**Calculated electron affinity and minimum direct gap of films with (110) faces**

The table lists the calculated electron affinity and minimum direct gap of 12 films with (110) faces, obtained with PBEsol in VASP. Structural relaxation was carried out beforehand with PBE.

```
crystal,crystal structure,film,electron affinity (eV),minimum direct gap (eV)
InBi(110),zinc blende,9.7 Å,4.017,0.16
InAs(110),zinc blende,17.5 Å,4.551,0.29
GaAs(110),zinc blende,18.3 Å,4.330,0.58
Pb6SeS5(110),P2/m,11.1 Å,4.120,0.81
Li3Sb(110),Fm-3m,18.5 Å,3.059,0.94
CsAu(110),CsCl type,9.3 Å,2.560,1.60
NbNO(110),I4_1md,9.7 Å,4.697,1.64
SiC(110),zinc blende,"10.8 Å, H-capped",3.363,1.79
C(110),diamond,"5.1 Å, H-capped",1.112,2.38
Rb2KScH6(110),Fm-3m,6.5 Å,1.536,2.87
CsTlBrCl(110),P4mm,13.7 Å,1.963,3.26
RbNaICl(110),P4mm,6.5 Å,1.867,4.08
```

A larger minimum direct gap mostly goes with a smaller electron affinity. NbNO(110) runs against this tendency: its minimum direct gap is larger than that of InBi(110) (1.64 eV vs. 0.16 eV), but its electron affinity is larger (4.697 eV vs. 4.017 eV). The minimum direct gap is largest for RbNaICl(110) (4.08 eV) and smallest for InBi(110) (0.16 eV).